# Calculated lattice parameter c, effective electron mass and formation energy for crystals of space group R-3 that contain oxygen

Using SIESTA 5.4.2 with AM05, I calculated the lattice parameter c, effective electron mass and formation energy of 7 crystals of space group R-3 that contain oxygen, as listed below.

```
crystal,c (Å),electron mass (mₑ),formation energy (eV/atom)
La2AlBiO6,13.679,0.8,-2.6884
Lu2CdSiO6,13.024,0.4,-2.7216
Y2CdSiO6,12.941,0.5,-2.7837
Li2TaSbO6,13.782,0.6,-2.1100
In2CdSiO6,13.315,0.2,-1.6942
Sc2AlBiO6,13.939,1.6,-2.6995
TaAg2SbO6,13.698,0.5,-1.3987
```

The smallest lattice parameter c belonged to Y2CdSiO6 (12.941 Å) and the largest lattice parameter c to Sc2AlBiO6 (13.939 Å). Crystals with a larger effective electron mass mostly had a larger lattice parameter c as well. This did not hold for Y2CdSiO6 compared with In2CdSiO6. With a larger effective electron mass of 0.5 mₑ against 0.2 mₑ, Y2CdSiO6 still had a smaller lattice parameter c, 12.941 Å against 13.315 Å. For the 3 crystals that contain cadmium, the lattice parameter c averaged 13.093 Å, compared with 13.774 Å for the remaining ones.